For 10 crystals of space group R3m, the band gap, effective electron mass and effective hole mass were calculated with LDA using CP2K, and the results are given below. The geometries are those obtained from an earlier relaxation with r2SCAN.

```
crystal,band gap (eV),electron mass (mₑ),hole mass (mₑ)
ScSbO3,3.2,0.6,1.746
ScAlMgO4,4.3,0.4,1.959
Al5As4P,1.4,0.4,0.256
Al7As5P2,1.4,0.4,0.278
ScZn3InO6,1.0,0.3,1.477
Si7Ge3,0.5,0.3,0.176
ScZnInO4,1.7,0.3,1.903
Al4Cd2S7O,0.8,0.2,0.774
Al7Sb3As4,0.5,0.1,0.252
Zn5Te2Se3,0.4,0.1,0.164
```

Of all entries, ScAlMgO4 has the largest effective hole mass, at 1.959 mₑ, and Zn5Te2Se3 the smallest, at 0.164 mₑ. For most crystals in the table, a larger effective hole mass is accompanied by a larger band gap.

Against this tendency, the band gap of Al4Cd2S7O (0.8 eV) is smaller than that of Al5As4P (1.4 eV), even though the effective hole mass of Al4Cd2S7O (0.774 mₑ) is larger than that of Al5As4P (0.256 mₑ). The 4 crystals that contain scandium have a mean effective hole mass of 1.771 mₑ, the remaining ones a mean of 0.317 mₑ.